In the table, 16 sheets that contain gallium are listed together with their layer spacing, mean nearest-neighbour distance and energy above the bulk, obtained from SevenNet-l3i5+D3(BJ) calculations performed in SevenNet 0.13.0.

\begin{tabular}{lrrrr}
\hline
crystal & form & layer spacing (Å) & mean nearest-neighbour distance (Å) & energy above the bulk (J/m²) \\
\hline
Ga4In2SeS5 & 2 layers & 7.91 & 2.4023 & 0.277 \\
GaIn3Se3S & 2 layers & 8.24 & 2.5382 & 0.288 \\
GaTe & 3 layers & 7.22 & 2.5562 & 0.332 \\
Ga2SeS & 2 layers & 7.86 & 2.3730 & 0.308 \\
GaInSe2 & 2 layers & 8.16 & 2.5656 & 0.300 \\
GaInS2 & 4 layers & 7.91 & 2.4361 & 0.273 \\
GaBiCS & 3 layers & 7.69 & 2.1776 & 0.373 \\
GaIn5Se4S2 & 2 layers & 8.26 & 2.5644 & 0.274 \\
GaIn3S4 & 2 layers & 8.03 & 2.4549 & 0.261 \\
GaSe & 3 layers & 7.98 & 2.4610 & 0.320 \\
GaIn5Se6 & 2 layers & 8.37 & 2.6133 & 0.284 \\
GaIn2Se2S & 2 layers & 8.29 & 2.5220 & 0.271 \\
Ga3In3Se4S2 & 2 layers & 8.16 & 2.4848 & 0.272 \\
GaS & 4 layers & 7.69 & 2.3415 & 0.299 \\
Ga6TeSe5 & 2 layers & 8.12 & 2.4783 & 0.300 \\
Ga4Se3S & 2 layers & 7.92 & 2.4207 & 0.312 \\
\hline
\end{tabular}

In general, the mean nearest-neighbour distance is larger where the layer spacing is larger. Compare GaIn3S4 and GaTe: the layer spacing is larger for GaIn3S4 (8.03 Å against 7.22 Å), whereas the mean nearest-neighbour distance of GaIn3S4 is smaller (2.4549 Å against 2.5562 Å). This does not follow the tendency. Of the crystals listed, GaIn5Se6 has the largest mean nearest-neighbour distance, 2.6133 Å, and GaBiCS has the smallest mean nearest-neighbour distance, 2.1776 Å.